## Table of net spin moment per atom and band gap on the k-point mesh for crystals that contain vanadium

For 7 crystals that contain vanadium, the net spin moment per atom and band gap on the k-point mesh were calculated with r2SCAN in VASP 6.6.1. The results follow. Relaxation of the structures was done separately, with PBE+U, before the present calculations. A gap below 0.1 eV counts as zero.

\begin{tabular}{lrrr}
\hline
crystal & structure & net moment per atom (μB) & gap on the k-point mesh (eV) \\
\hline
K2V2O5F2 & C2/c & 0.00 & 3.21 \\
BaSr3V2O9 & P6\_3/mmc & 0.00 & 2.12 \\
V3In2O8 & P4bm & 0.08 & 1.31 \\
V3Cu2BiO8 & P-1 & 0.21 & 0.11 \\
Ba3ScVO6 & C2/c & 0.18 & 0.00 \\
LiVGeO4 & Cmcm & 0.00 & 0.96 \\
VMn6TlO12 & C2/m & 1.15 & 0.00 \\
\hline
\end{tabular}

A larger band gap on the k-point mesh generally goes with a smaller net spin moment per atom. Compare V3In2O8 and LiVGeO4. The band gap on the k-point mesh is larger for V3In2O8 (1.31 eV) than for LiVGeO4 (0.96 eV), while the net spin moment per atom is larger for V3In2O8 (0.08 μB) than for LiVGeO4 (0.00 μB).